With MACE-MPA-0 in MACE 0.3.16, we calculate the volume per atom and formation energy of 11 crystals of space group I422 and list them below. The column of mean atomic mass needs no calculation. We read it off the formula.

```json
[
  {"crystal": "Sr4LiMg", "mean atomic mass (u)": 63.6, "volume per atom (Å³)": 43.2, "formation energy (eV/atom)": -0.006},
  {"crystal": "Ga3InTe4", "mean atomic mass (u)": 104.3, "volume per atom (Å³)": 29.9, "formation energy (eV/atom)": -0.305},
  {"crystal": "AgAuPb4", "mean atomic mass (u)": 188.9, "volume per atom (Å³)": 26.9, "formation energy (eV/atom)": -0.035},
  {"crystal": "AuRhBi4", "mean atomic mass (u)": 189.3, "volume per atom (Å³)": 25.5, "formation energy (eV/atom)": -0.035},
  {"crystal": "Ga3TlS4", "mean atomic mass (u)": 67.7, "volume per atom (Å³)": 23.3, "formation energy (eV/atom)": -0.530},
  {"crystal": "In4NiCu", "mean atomic mass (u)": 96.9, "volume per atom (Å³)": 19.4, "formation energy (eV/atom)": -0.064},
  {"crystal": "Al4CuPt", "mean atomic mass (u)": 61.1, "volume per atom (Å³)": 15.6, "formation energy (eV/atom)": -0.478},
  {"crystal": "Al4CoCu", "mean atomic mass (u)": 38.4, "volume per atom (Å³)": 14.2, "formation energy (eV/atom)": -0.316},
  {"crystal": "BaSrCu4B4O12", "mean atomic mass (u)": 32.5, "volume per atom (Å³)": 13.8, "formation energy (eV/atom)": -2.042},
  {"crystal": "SrMgO4", "mean atomic mass (u)": 29.3, "volume per atom (Å³)": 12.0, "formation energy (eV/atom)": -1.626},
  {"crystal": "Cr4BC", "mean atomic mass (u)": 38.5, "volume per atom (Å³)": 8.9, "formation energy (eV/atom)": -0.209}
]
```

Where the volume per atom is larger, the mean atomic mass tends to be higher too. Sr4LiMg and AuRhBi4 break the tendency. The volume per atom is larger for Sr4LiMg (43.2 Å³, against 25.5 Å³), while the mean atomic mass is lower for Sr4LiMg (63.6 u, against 189.3 u). We find the largest volume per atom for Sr4LiMg, at 43.2 Å³, and the smallest volume per atom for Cr4BC, at 8.9 Å³.